Results for crystals with the zinc-blende structure: density, band gap and volume per atom

Using VASP at the OFR2 level, we obtain the density, band gap and volume per atom of 7 crystals with the zinc-blende structure, listed in the table. Unlike the other columns, the mean atomic mass results from the formula alone.

| crystal | density (g/cm³) | band gap (eV) | volume per atom (Å³) | mean atomic mass (u) |
|---|---|---|---|---|
| BiTe | 6.2 | 0.000 | 44.83 | 168.29 |
| CdTe | 5.8 | 0.954 | 34.23 | 120.00 |
| CdSe | 5.6 | 0.750 | 28.20 | 95.69 |
| BeTe | 5.1 | 2.144 | 22.36 | 68.31 |
| SiGe | 4.0 | 0.665 | 21.12 | 50.36 |
| SiC | 3.2 | 1.401 | 10.42 | 20.05 |
| AlP | 2.4 | 1.675 | 20.38 | 28.98 |

Sorting the crystals by volume per atom gives exactly the same order as sorting them by mean atomic mass, without exception. The largest value of the volume per atom belongs to BiTe (44.83 Å³) and the smallest to SiC (10.42 Å³).